# Films that contain aluminium and their work function and density of states near the Fermi level

The table that follows gathers 18 films that contain aluminium together with their work function and density of states near the Fermi level. The values are not measured but calculated, with r2SCAN+SOC as implemented in the unnamed plane-wave code. I did not relax the structures with the method used for the properties but beforehand, with r2SCAN.

```
crystal          crystal structure    film  work function (eV)  DOS within 0.2 eV of the Fermi level (states/eV per atom)
ThAlRh(10-10)                P-62m   6.1 Å               2.812                                                      0.625
Th2Al(101)                  I4/mcm   9.0 Å               3.220                                                      1.101
Hf2AlN(11-20)             P6_3/mmc   7.9 Å               3.291                                                      0.515
Ti4AlRu5(101)               P4/mmm  11.9 Å               3.550                                                      0.354
LaAlSi2(11-20)               P-3m1  10.4 Å               3.573                                                      0.320
Zr3AlIn2(110)               P4/mmm   8.7 Å               3.861                                                      0.938
V3Al2WC2(11-20)               P3m1   4.4 Å               4.049                                                      0.419
Al3Cu3Ag(11-20)                R3m   6.9 Å               4.215                                                      0.345
Ta2AlC(10-10)             P6_3/mmc   8.0 Å               4.286                                                      0.487
Al4CuRu(100)                  I422   8.9 Å               4.388                                                      0.504
Al2Pt(311)            antifluorite   7.1 Å               4.508                                                      0.504
Al4CuPt(11-20)                R-3m   4.1 Å               4.518                                                      0.535
TaAl5Rh4(110)               P4/mmm   8.3 Å               4.674                                                      0.461
Al6Cu3Ir(11-20)               P3m1   8.3 Å               4.718                                                      0.257
TiAl5Ru6(010)                 Cmmm  12.7 Å               4.729                                                      0.816
Al3CuRu2(110)               P4/mmm   8.6 Å               4.769                                                      0.450
Al3Ru4Mo(100)               I4/mmm  10.6 Å               4.880                                                      0.606
AlCu3Pt4(100)               I4/mmm   9.9 Å               5.030                                                      0.376
```

The work function gives little indication of the density of states near the Fermi level here. The two do not appear to be related in any clear way. Although the work function of TaAl5Rh4(110) (4.674 eV) is close to that of TiAl5Ru6(010) (4.729 eV), their densities of states near the Fermi level differ markedly, at 0.461 states/eV per atom and 0.816 states/eV per atom.